Take 9 crystals that contain lanthanum. Their mean nearest-neighbour distance and effective hole mass, as listed below, were obtained from PBEsol calculations in VASP.

```
crystal	structure	mean nearest-neighbour distance (Å)	hole mass (mₑ)
LaY3O6	Cm	2.252	1.03
LaYAl2O6	P2_1/c	1.856	1.52
LaLuYScO6	R3	2.165	1.29
LaHO2	P2_1/m	1.681	2.91
LaSbO3	R3m	2.051	1.30
LaLuSe3	Pnma	2.782	0.36
La2Pt2O7	Fd-3m	2.106	1.55
La2ScInO6	R3	2.149	1.63
LaLuMgSe4	I4mm	2.601	0.58
```

Now compare the mean nearest-neighbour distance with the effective hole mass. Crystals whose mean nearest-neighbour distance is larger mostly have a smaller effective hole mass. This is a tendency, not a strict rule. La2ScInO6 and LaYAl2O6 break the pattern. The mean nearest-neighbour distance of La2ScInO6 is larger: 2.149 Å against 1.856 Å. But its effective hole mass is larger: 1.63 mₑ against 1.52 mₑ. LaLuSe3 has the largest mean nearest-neighbour distance here, 2.782 Å. LaHO2 has the smallest, 1.681 Å.